The following table collects calculated density and lattice parameter a for 11 crystals of space group P-31m that contain nitrogen. We obtain them with PBE in VASP. The calculations do not produce the mean atomic mass. It follows from the formula.

```
crystal     density (g/cm³)   a (Å)  mean atomic mass (u)
Sc6Ga2InN9              5.3  5.5352                 36.11
W2N                    16.9  5.1810                127.23
ZrW5N6                 14.4  5.0048                 91.21
Ta5CrN6                13.7  5.0225                 86.73
Ta2N                   15.4  5.3156                125.30
HfW5N6                 15.6  4.9931                 98.48
Hf4CS2N                11.4  5.8187                100.51
Nb2N                    8.2  5.3087                 66.61
TiCr2Mo3N6              7.7  4.9040                 43.65
TiW5N6                 14.4  4.9421                 87.59
Ta5MoN6                13.9  5.0434                 90.40
```

Knowing the lattice parameter a of a crystal in this table tells us little about its mean atomic mass. Of all entries, Hf4CS2N has the largest lattice parameter a, at 5.8187 Å, and TiCr2Mo3N6 the smallest lattice parameter a, at 4.9040 Å.